**Table of formation energy, minimum direct gap and effective hole mass for crystals of space group I-42m**

The table lists 13 crystals of space group I-42m together with their formation energy, minimum direct gap and effective hole mass, calculated with PBEsol in Quantum ESPRESSO 7.5. No calculation enters the mean atomic mass, which is given by the formula of each crystal.

| crystal | formation energy (eV/atom) | minimum direct gap (eV) | mean atomic mass (u) | hole mass (mₑ) |
|---|---|---|---|---|
| ZnCu2GeS4 | -0.490 | 0.4 | 49.17 | 0.2 |
| Li2CdGeTe4 | -0.446 | 0.8 | 88.66 | 0.3 |
| CaCu2SiTe4 | -0.332 | 1.2 | 88.21 | 0.5 |
| AlGa3P4 | -0.448 | 1.5 | 45.01 | 0.2 |
| BaTiAl2O6 | -2.793 | 1.8 | 33.52 | 1.1 |
| KScTi2O6 | -2.979 | 2.1 | 27.58 | 1.0 |
| SrZrAl2O6 | -3.119 | 2.8 | 32.88 | 1.0 |
| LaScAl2O6 | -3.294 | 3.1 | 33.38 | 1.0 |
| LiScZr2O6 | -3.081 | 3.2 | 33.03 | 1.3 |
| NaScZr2O6 | -3.110 | 3.3 | 34.64 | 1.3 |
| KScHf2O6 | -3.206 | 3.3 | 53.70 | 1.2 |
| Zr3TiO8 | -3.428 | 3.5 | 37.46 | 1.6 |
| NaLaHf2O6 | -3.332 | 4.1 | 61.49 | 1.2 |

The minimum direct gap and the formation energy tend to move in opposite directions across the table. A counterexample is provided by NaScZr2O6 and LaScAl2O6. The minimum direct gap is 3.3 eV for NaScZr2O6 and 3.1 eV for LaScAl2O6, so that of NaScZr2O6 is larger. The formation energy is -3.110 eV/atom for NaScZr2O6 and -3.294 eV/atom for LaScAl2O6, so that of NaScZr2O6 is higher. With respect to the formation energy, the extremes are CaCu2SiTe4 at -0.332 eV/atom and Zr3TiO8 at -3.428 eV/atom. Of the crystals listed, 9 contain oxygen. Their mean formation energy is -3.149 eV/atom, while that of the others is -0.429 eV/atom.

It should be kept in mind that these calculations say nothing about whether all of the crystals can be made. Several of them exist only on paper.